Table of band gap, volume per atom and bulk modulus for crystals that contain bismuth

Calculated values of band gap, volume per atom and bulk modulus are given below for 6 crystals that contain bismuth. All were obtained with AM05 in SIESTA.

| crystal | structure | band gap (eV) | volume per atom (Å³) | bulk modulus (GPa) |
|---|---|---|---|---|
| BBiO4 | I-4 | 1.0 | 13.7 | 32.62 |
| Bi2SeO2 | I4/mmm | 0.4 | 18.9 | 84.00 |
| TlBiTeSe | C2/m | 0.3 | 32.2 | 34.14 |
| La4Bi3Sb | Pm-3m | 0.0 | 35.0 | 52.07 |
| MgSn2Bi2 | R-3m | 0.0 | 29.9 | 43.15 |
| YBi | rock salt | 0.0 | 30.5 | 61.19 |

Crystals with a larger band gap tend to have a smaller volume per atom, though not without exceptions. One departure from this is found for TlBiTeSe compared with MgSn2Bi2. The band gap is larger for TlBiTeSe (0.3 eV against 0.0 eV), but the volume per atom is larger (32.2 Å³ against 29.9 Å³).